### Aluminium vacancies: outward shift of the neighbours and maximum shift of a host atom

The table below lists the outward shift of the neighbours and maximum shift of a host atom of 15 aluminium vacancies, all of which I calculated with PBE in GPAW.

```json
[
  {"crystal": "Al2SbP", "crystal structure": "R3m", "defect": "Al vacancy (next to 1 P and 3 Sb), cell of 27 atoms", "mean outward shift of neighbours (Å)": -0.33, "max. shift of a host atom (Å)": 0.4},
  {"crystal": "AlCu", "crystal structure": "R-3m", "defect": "Al vacancy, cell of 31 atoms", "mean outward shift of neighbours (Å)": -0.02, "max. shift of a host atom (Å)": 0.1},
  {"crystal": "AlAs", "crystal structure": "zinc blende", "defect": "Al vacancy, cell of 31 atoms", "mean outward shift of neighbours (Å)": -0.10, "max. shift of a host atom (Å)": 0.1},
  {"crystal": "Al5As4P", "crystal structure": "R3m", "defect": "Al vacancy (site 3 of 5), cell of 29 atoms", "mean outward shift of neighbours (Å)": 0.02, "max. shift of a host atom (Å)": 0.2},
  {"crystal": "AlGa2Bi3", "crystal structure": "P3m1", "defect": "Al vacancy, cell of 23 atoms", "mean outward shift of neighbours (Å)": -0.35, "max. shift of a host atom (Å)": 0.4},
  {"crystal": "AlGaSbAs", "crystal structure": "R3m", "defect": "Al vacancy, +0.8% biaxial strain in the (0001) plane, cell of 27 atoms", "mean outward shift of neighbours (Å)": -0.12, "max. shift of a host atom (Å)": 0.4},
  {"crystal": "AlIn2SbAs2", "crystal structure": "I-4m2", "defect": "Al vacancy, −3% biaxial strain in the (001) plane, cell of 29 atoms", "mean outward shift of neighbours (Å)": -0.23, "max. shift of a host atom (Å)": 0.3},
  {"crystal": "AlB2P3", "crystal structure": "P3m1", "defect": "Al vacancy, cell of 23 atoms", "mean outward shift of neighbours (Å)": -0.27, "max. shift of a host atom (Å)": 0.4},
  {"crystal": "Al", "crystal structure": "P6_3/mmc", "defect": "Al vacancy (site 2 of 2), cell of 47 atoms", "mean outward shift of neighbours (Å)": -0.05, "max. shift of a host atom (Å)": 0.1},
  {"crystal": "AlIn2P3", "crystal structure": "P3m1", "defect": "Al vacancy, cell of 23 atoms", "mean outward shift of neighbours (Å)": 0.08, "max. shift of a host atom (Å)": 0.3},
  {"crystal": "Al2Cu", "crystal structure": "CdI2 type", "defect": "Al vacancy, cell of 26 atoms", "mean outward shift of neighbours (Å)": -0.03, "max. shift of a host atom (Å)": 0.1},
  {"crystal": "AlGa2As3", "crystal structure": "P3m1", "defect": "Al vacancy, cell of 53 atoms", "mean outward shift of neighbours (Å)": -0.17, "max. shift of a host atom (Å)": 0.3},
  {"crystal": "Al2Pt", "crystal structure": "antifluorite", "defect": "Al vacancy, cell of 47 atoms", "mean outward shift of neighbours (Å)": -0.01, "max. shift of a host atom (Å)": 0.1},
  {"crystal": "Ga3AlAs4", "crystal structure": "Amm2", "defect": "Al vacancy, cell of 31 atoms", "mean outward shift of neighbours (Å)": -0.20, "max. shift of a host atom (Å)": 0.2},
  {"crystal": "Al2GaSb2As", "crystal structure": "Cm", "defect": "Al vacancy (site 1 of 4), cell of 23 atoms", "mean outward shift of neighbours (Å)": -0.28, "max. shift of a host atom (Å)": 0.4}
]
```

I see a general tendency for the outward shift of the neighbours to be smaller in crystals whose maximum shift of a host atom is larger. The tendency does not hold for the Al vacancy in AlIn2P3 and the Al vacancy in AlAs: with 0.3 Å the maximum shift of a host atom of the Al vacancy in AlIn2P3 is larger than the 0.1 Å of the Al vacancy in AlAs, while the outward shift of the neighbours of the Al vacancy in AlIn2P3, 0.08 Å, is larger than that of the Al vacancy in AlAs, -0.10 Å.